### Calculated density of states near the Fermi level, work function and mean nearest-neighbour distance for films that contain titanium

Using Quantum ESPRESSO and the PBEsol method, we computed the density of states near the Fermi level, work function and mean nearest-neighbour distance for 11 films that contain titanium, and the table gathers them in one place.

| crystal | crystal structure | film | DOS within 0.2 eV of the Fermi level (states/eV per atom) | work function (eV) | mean nearest-neighbour distance (Å) |
|---|---|---|---|---|---|
| TiGe2(001) | Fddd | 13.1 Å | 0.70 | 4.13 | 2.6046 |
| TiAlRu2(110) | Heusler | 8.5 Å | 0.70 | 4.70 | 2.5323 |
| TiSe(10-10) | NiAs type | 11.6 Å | 0.92 | 3.95 | 2.5109 |
| TiNiGe2(100) | Pmn2_1 | 5.8 Å | 0.79 | 4.52 | 2.4766 |
| TiSi2(001) | Cmcm | 7.1 Å | 0.45 | 4.49 | 2.4524 |
| TiBe2Ni3(110) | – | 11 Å, Ti at the surface | 0.71 | 3.52 | 2.2419 |
| Zr2Ti3C5(001) | – | 11 Å, Zr at the surface | 0.22 | 3.63 | 2.1384 |
| Ti3Nb2N5(110) | I4/mmm | 4.3 Å | 0.61 | 3.08 | 2.0898 |
| Ti2NbN3(001) | I4/mmm | 19.2 Å | 0.43 | 3.28 | 2.0821 |
| ZrTi2N3(010) | Immm | 8.7 Å | 0.48 | 2.65 | 2.0802 |
| Ti3CN2(010) | Immm | 4.2 Å | 0.42 | 3.01 | 2.0479 |

As a rule of thumb, the work function follows the mean nearest-neighbour distance here. A crystal whose mean nearest-neighbour distance is larger mostly has a work function that is larger. Compare TiGe2(001) and TiNiGe2(100): the mean nearest-neighbour distance is larger for TiGe2(001) (2.6046 Å, against 2.4766 Å), while the work function is smaller (4.13 eV, against 4.52 eV). Of all the crystals in the table, TiAlRu2(110) has the largest work function, at 4.70 eV, and ZrTi2N3(010) has the smallest, at 2.65 eV.